## The mean nearest-neighbour distance and formation energy of crystals of space group Pm that contain sulfur

The following table gathers the mean nearest-neighbour distance and formation energy of 8 crystals of space group Pm that contain sulfur. All values come from calculations with rev-vdW-DF2, carried out in VASP.

```
crystal,mean nearest-neighbour distance (Å),formation energy (eV/atom)
GeSnSb4Te5S3,2.81,-0.19
Ge5Sn3Se5S3,2.58,-0.37
Sn2Pb2Se3S,2.84,-0.53
Ti2Sn2Se3S5,2.51,-0.83
Zr2Sn2Se3S5,2.59,-0.95
Hf2Sn2Se3S5,2.59,-0.96
Zr2Pb2Se5S,2.70,-0.99
Hf2TeSeS2,2.62,-1.39
```

The mean nearest-neighbour distance is largest for Sn2Pb2Se3S, where it reaches 2.84 Å, and smallest for Ti2Sn2Se3S5, where it comes to 2.51 Å. The formation energy does not appear to follow the mean nearest-neighbour distance in any clear way across this table.